Here we compare density of states near the Fermi level, work function and mean nearest-neighbour distance for 7 single layers. The values come from calculations with optB86b-vdW, run in VASP.

```
crystal    DOS within 0.2 eV of the Fermi level (states/eV per atom)  work function (eV)  mean nearest-neighbour distance (Å)
GeSe2                                                          0.320                 5.7                                 2.59
WTe2                                                           0.163                 4.6                                 2.73
TaTe2                                                          0.720                 4.6                                 2.80
HfTeSe                                                         0.205                 4.9                                 2.74
TiSnSe3S                                                       0.203                 5.8                                 2.54
VMoS4                                                          0.542                 6.1                                 2.36
ReSnSe2S2                                                      0.224                 5.4                                 2.48
```

No clear link between density of states near the Fermi level and work function appears here. Group the crystals by whether they contain selenium. There are 4 that do, with a mean density of states near the Fermi level of 0.238 states/eV per atom. The others have a mean of 0.475 states/eV per atom. TaTe2 has the highest density of states near the Fermi level in the table, at 0.720 states/eV per atom. WTe2 has the lowest density of states near the Fermi level, at 0.163 states/eV per atom.